The table holds 7 point defects in crystals that contain tin. It lists their outward shift of the neighbours and defect formation energy. Quantum ESPRESSO was used to compute these with LDA.

```
crystal	crystal structure	defect	mean outward shift of neighbours (Å)	defect formation energy (eV)
SnSiO4	Cmmm	Si vacancy, cell of 23 atoms	0.198	14.34
CdSnO3	R-3	Sn vacancy, cell of 39 atoms	0.186	11.47
Sn2Pb3TeSe4	I4mm	Pb vacancy (next to 5 Se and 1 Te), cell of 29 atoms	0.022	2.13
CaCdSn	P-62m	Sn vacancy (next to 3 Ca and 6 Cd), cell of 26 atoms	-0.151	1.55
SnTe	rock salt	Sn vacancy, cell of 31 atoms	0.006	0.49
Sn6Te2SeS3	C2/m	Se-on-S antisite (site 2 of 2), cell of 24 atoms	0.057	0.24
Si4Ge2SnC3	R3m	C-on-Ge antisite (3-fold site), cell of 30 atoms	-0.341	-0.90
```

The outward shift of the neighbours mostly grows with the defect formation energy. A few crystals may break this pattern. The Sn vacancy in CaCdSn and the Se-on-S antisite in Sn6Te2SeS3 go against this tendency. The Sn vacancy in CaCdSn has the higher defect formation energy, 1.55 eV against 0.24 eV. Yet its outward shift of the neighbours is smaller, -0.151 Å against 0.057 Å. Of all crystals here, the Si vacancy in SnSiO4 has the highest defect formation energy. Its value is 14.34 eV. The lowest defect formation energy is that of the C-on-Ge antisite in Si4Ge2SnC3, at -0.90 eV. The 3 crystals that contain tellurium have a mean defect formation energy of 0.95 eV. The remaining crystals average 6.62 eV. Defects are taken as neutral. The reference for exchanged atoms is the pure elements.